In this exercise we work with 9 crystals of space group I4/mmm, whose effective electron mass, mean nearest-neighbour distance and band gap were computed at the PBE+D4 level in CP2K 2026.2. Band gaps calculated with PBE+D4 are usually smaller than measured ones.

```
crystal        electron mass (mₑ)  mean nearest-neighbour distance (Å)  band gap (eV)
CaO2                         1.37                               1.8319            2.8
K5Ba2Sb3                     0.17                               3.6267            0.6
K5Sr2Sb3                     0.16                               3.5466            0.5
Bi2SeO2                      0.16                               2.5245            0.5
KAgO                         0.62                               2.2829            1.5
CsAgO                        0.50                               2.3867            1.5
Rb4SrMgZn2F12                0.57                               2.2393            4.6
NaAgO                        0.54                               2.1598            1.2
RbAgO                        0.56                               2.3350            1.4
```

As a rule, though not without exceptions, a larger mean nearest-neighbour distance goes with a smaller effective electron mass in this table. Against the tendency, KAgO combines a larger mean nearest-neighbour distance than NaAgO (2.2829 Å against 2.1598 Å) with an effective electron mass that is larger (0.62 mₑ against 0.54 mₑ).